Each of the 9 germanium-doped crystals in the table has been treated with PBE in the unnamed code, and the maximum gap near the Fermi level, change in volume per atom, maximum atomic spin moment and distance to the site's neighbours given there are the results of these calculations.

| crystal | crystal structure | defect | max. gap near the Fermi level (eV) | change in volume (%) | max. spin moment of an atom (μB) | mean distance to neighbours (Å) |
|---|---|---|---|---|---|---|
| BiPO5 | Cc | Ge-doped, cell of 42 atoms | 1.77 | -1.42 | 0.09 | 2.326 |
| KSbO3 | R-3 | Ge-doped, cell of 40 atoms | 2.49 | -1.14 | 0.14 | 1.945 |
| CaSb2O6 | P-31m | Ge-doped, cell of 72 atoms | 2.61 | -0.70 | 0.12 | 1.934 |
| SrFe2P4O14 | P-1 | Ge-doped, cell of 42 atoms | 0.86 | 0.13 | 3.79 | 1.908 |
| Sr3As2O8 | R-3m | Ge-doped, cell of 26 atoms | 3.75 | 0.57 | 0.18 | 1.771 |
| Ga2TeS2 | I4_1md | Ge-doped, cell of 30 atoms | 0.76 | 0.62 | 0.16 | 2.544 |
| Si2N2O | Cmc2_1 | Ge-doped, cell of 40 atoms | 2.61 | 2.62 | 0.20 | 2.239 |
| ScAlN2 | P3m1 | Ge-doped, cell of 36 atoms | 1.16 | 4.41 | 0.18 | 2.455 |
| Al3GaIn2N6 | P3m1 | Ge-doped, cell of 36 atoms | 0.27 | 4.68 | 0.20 | 2.442 |

The table shows a general tendency for the change in volume per atom to rise with the maximum atomic spin moment, even if individual crystals depart from it. Counter to this trend, the maximum atomic spin moment of Ge-doped SrFe2P4O14 (3.79 μB) is larger than that of Ge-doped ScAlN2 (0.18 μB), and yet the change in volume per atom of Ge-doped SrFe2P4O14 (0.13 %) is smaller than that of Ge-doped ScAlN2 (4.41 %). No crystal in the table exceeds Ge-doped SrFe2P4O14 in maximum atomic spin moment (3.79 μB), and none falls below Ge-doped BiPO5 (0.09 μB).